The 11 crystals of space group C2/m that contain oxygen in the following table were each treated with PET-OMAD-S in UPET, and the table shows the calculated Poisson's ratio and minimum optical phonon frequency.

```
crystal,Poisson's ratio,min. optical phonon at Γ (cm⁻¹)
Ru3WO8,0.33,-194
Sr2Nb2O7,0.37,90
In2Si2O7,0.33,105
Ca2Nb2O7,0.35,82
Al2O3,0.27,192
AlCo2CuO4,0.31,101
Lu2Si2O7,0.31,96
Sc2Si2O7,0.31,134
Ba2Nb2O7,0.36,59
In2CoAg3O6,0.37,51
Na2LiCo3O6,0.23,151
```

If the crystals are compared in pairs, the one with the higher Poisson's ratio usually has the lower minimum optical phonon frequency. Compare Sr2Nb2O7 with Ru3WO8: Sr2Nb2O7 has the higher Poisson's ratio (0.37 against 0.33) but the higher minimum optical phonon frequency (90 cm⁻¹ against −194 cm⁻¹). The minimum optical phonon frequency does not change in one direction along the series Ca2Nb2O7 82 cm⁻¹, Sr2Nb2O7 90 cm⁻¹, Ba2Nb2O7 59 cm⁻¹, even though only one element is replaced down its group. Look down the phonon frequencies in the table above. A negative number there stands for an imaginary frequency, and this tells us that the structure is unstable in this form.